# Computed Young's modulus, density and transverse speed of sound for crystals that contain selenium

Listed below are the Young's modulus, density and transverse speed of sound of 13 crystals that contain selenium, as calculated with PBEsol in CP2K.

| crystal | structure | Young's modulus (GPa) | density (g/cm³) | transverse speed of sound (km/s) |
|---|---|---|---|---|
| FeSe2 | Pnnm | 241.1 | 7.266 | 3.7 |
| WSe3 | ReO3 type | 85.7 | 5.944 | 2.3 |
| Pb4SeS3 | Pmmm | 79.9 | 7.559 | 2.0 |
| Cd3PbSe4 | Pm-3m | 76.9 | 7.326 | 2.0 |
| ZnSe | zinc blende | 76.1 | 5.266 | 2.4 |
| Zn4TeSeS2 | P3m1 | 73.3 | 4.923 | 2.4 |
| LiInSe2 | I4_1/amd | 71.0 | 5.283 | 2.3 |
| PtSe | P4_2/mmc | 62.2 | 10.444 | 1.5 |
| SnPb3TeSe3 | Cm | 60.7 | 7.553 | 1.8 |
| AlCd2AuSe4 | I-42m | 46.6 | 6.009 | 1.7 |
| Cd2HgSeS2 | Imm2 | 43.8 | 5.945 | 1.6 |
| Cd4TeSe2S | P3m1 | 38.5 | 5.446 | 1.6 |
| Ba2CuTeSe6 | I4/m | 37.9 | 5.472 | 1.6 |

A broad positive relation between transverse speed of sound and Young's modulus is seen: the crystals with a higher transverse speed of sound mostly show a higher Young's modulus. One deviation is seen for Zn4TeSeS2 compared with Pb4SeS3: the transverse speed of sound is higher for Zn4TeSeS2 (2.4 km/s) than for Pb4SeS3 (2.0 km/s), whereas the Young's modulus of Zn4TeSeS2 (73.3 GPa) is lower than that of Pb4SeS3 (79.9 GPa). The tendency is also broken by ZnSe and WSe3. The transverse speed of sound of ZnSe (2.4 km/s) is higher than that of WSe3 (2.3 km/s), but the Young's modulus of ZnSe (76.1 GPa) is lower than the 85.7 GPa reported for WSe3.